**Computed band gap and density for crystals of space group C2 that contain phosphorus**

Below are 17 crystals of space group C2 that contain phosphorus with their band gap and density. All values were calculated with PBE in VASP.

<table>
<tr><th>crystal</th><th>band gap (eV)</th><th>density (g/cm³)</th></tr>
<tr><td>Al7InAs2P6</td><td>1.59</td><td>3.002</td></tr>
<tr><td>AlGa2P3O12</td><td>4.65</td><td>3.055</td></tr>
<tr><td>Al2Cu2SbPCl2</td><td>1.20</td><td>3.236</td></tr>
<tr><td>Zn2GeP2Cl2</td><td>0.77</td><td>3.254</td></tr>
<tr><td>Al2Ga2P3N</td><td>0.98</td><td>3.476</td></tr>
<tr><td>Zn2GeP2Br2</td><td>0.63</td><td>3.925</td></tr>
<tr><td>Zn2GeP2I2</td><td>0.83</td><td>4.340</td></tr>
<tr><td>Cd4P6ICl</td><td>1.09</td><td>4.589</td></tr>
<tr><td>Ga6SbAs2P3</td><td>0.49</td><td>4.676</td></tr>
<tr><td>Cs2BiPO4</td><td>1.85</td><td>4.930</td></tr>
<tr><td>Ga2In2SbAs2P</td><td>0.00</td><td>5.124</td></tr>
<tr><td>Ga4In4Sb3As3P2</td><td>0.00</td><td>5.133</td></tr>
<tr><td>Ga2In2Sb3P</td><td>0.00</td><td>5.226</td></tr>
<tr><td>Nb4As3P</td><td>0.00</td><td>7.541</td></tr>
<tr><td>Ta3Nb3P4N2</td><td>0.00</td><td>9.382</td></tr>
<tr><td>Ta3NbAs3P</td><td>0.00</td><td>10.749</td></tr>
<tr><td>Ta4As3P</td><td>0.00</td><td>11.826</td></tr>
</table>

The table suggests that the band gap tends to be smaller in crystals whose density is higher, at least as a rule. Cs2BiPO4 goes against this: its density is higher than that of Zn2GeP2Cl2 (4.930 g/cm³ against 3.254 g/cm³), yet its band gap is larger (1.85 eV against 0.77 eV).

Bear in mind that PBE generally gives band gaps smaller than those measured. Bear in mind that PBE tends to overestimate volumes slightly, so the densities it gives are a touch low.